**Calculated band gap and Debye temperature for crystals of space group Pm-3m**

Below are the band gap and Debye temperature of 8 crystals of space group Pm-3m. Each value was computed with LDA in GPAW.

```json
[
  {"crystal": "TiIn3N4", "band gap (eV)": 0.00, "elastic Debye temperature (K)": 499},
  {"crystal": "Sc4Sb3As", "band gap (eV)": 0.00, "elastic Debye temperature (K)": 324},
  {"crystal": "Ca3BiN", "band gap (eV)": 0.27, "elastic Debye temperature (K)": 380},
  {"crystal": "Ca3SbN", "band gap (eV)": 0.29, "elastic Debye temperature (K)": 447},
  {"crystal": "Ca3AsN", "band gap (eV)": 0.57, "elastic Debye temperature (K)": 498},
  {"crystal": "Ca3PN", "band gap (eV)": 0.63, "elastic Debye temperature (K)": 564},
  {"crystal": "Ca3PCl3", "band gap (eV)": 1.46, "elastic Debye temperature (K)": 404},
  {"crystal": "Ca3AsCl3", "band gap (eV)": 1.47, "elastic Debye temperature (K)": 365}
]
```

The members of the series Ca3PN 0.63 eV, Ca3AsN 0.57 eV, Ca3SbN 0.29 eV, Ca3BiN 0.27 eV differ in a single element, taken from successive periods of one group. The band gap drops from each member to the next. Sorted by band gap, the crystals show no systematic order in Debye temperature. Of the crystals in the table, 5 contain nitrogen. Their mean band gap is 0.35 eV, against 0.98 eV for the remaining crystals.